The table below lists the lattice parameter c, volume per atom and density of 11 crystals of space group R3m that contain nitrogen. All values were calculated with PBE+D3 in GPAW.

\begin{tabular}{lrrr}
\hline
crystal & c (Å) & volume per atom (Å³) & density (g/cm³) \\
\hline
ZnSiN2 & 15.6023 & 10.6 & 4.750 \\
ZnGeN2 & 15.9129 & 11.8 & 5.843 \\
AlBPN & 15.9253 & 11.5 & 2.982 \\
MgSiN2 & 15.9294 & 10.9 & 3.056 \\
GaBPN & 16.0705 & 12.1 & 4.322 \\
MgGeN2 & 16.2859 & 12.1 & 4.273 \\
ZnSnN2 & 16.5263 & 13.8 & 6.396 \\
GaInN2 & 16.6879 & 13.8 & 6.399 \\
MgSnN2 & 16.8895 & 14.2 & 5.002 \\
InBPN & 16.9503 & 13.9 & 5.103 \\
CdSiN2 & 17.2181 & 12.3 & 5.706 \\
\hline
\end{tabular}

A larger volume per atom usually goes together with a larger lattice parameter c in this table. ZnGeN2 and MgSiN2 run against this tendency. ZnGeN2 has the larger volume per atom (11.8 Å³ against 10.9 Å³), yet its lattice parameter c is smaller (15.9129 Å against 15.9294 Å). Among the 3 entries that contain zinc, the mean lattice parameter c is 16.0138 Å. Among the other entries, it is 16.4946 Å. The lattice parameter c ranges from 15.6023 Å for ZnSiN2 to 17.2181 Å for CdSiN2. The series AlBPN 15.9253 Å, GaBPN 16.0705 Å, InBPN 16.9503 Å shows the lattice parameter c increasing steadily as one element moves down its group.